### Crystals of space group R-3: elastic constants C33

The numbers below are calculated, not measured: elastic constants C33 for 9 crystals of space group R-3, obtained with MACE-MPA-0 in MACE. Keep in mind that the mean atomic mass comes from the formula, not from the calculations.

```
crystal	mean atomic mass (u)	C33 (GPa)
MgTiO3	24.03	254.2
ZnGeO3	37.20	239.0
Li2NbSbO6	32.45	233.6
CaMgSi2O6	21.65	220.2
MgSnO3	38.20	219.7
La4ZrHf2O12	62.94	161.7
PdPt3Sb8	138.81	133.9
KBiO3	59.21	70.6
InAgGe2O6	46.39	69.8
```

There is a general tendency for the mean atomic mass to be lower when the elastic constant C33 is higher, but it is a tendency, not a strict rule. ZnGeO3 and CaMgSi2O6 go against the trend. The elastic constant C33 is higher for ZnGeO3 (239.0 GPa versus 220.2 GPa), but the mean atomic mass of ZnGeO3 (37.20 u) is higher than that of CaMgSi2O6 (21.65 u). The highest elastic constant C33 in the table belongs to MgTiO3 (254.2 GPa). The lowest belongs to InAgGe2O6 (69.8 GPa). Among the 3 crystals that contain magnesium, the mean elastic constant C33 is 231.4 GPa. The remaining crystals give 151.4 GPa. Not every crystal in this list can necessarily be made. Calculations of this kind cannot show that, and some of the entries exist only on paper.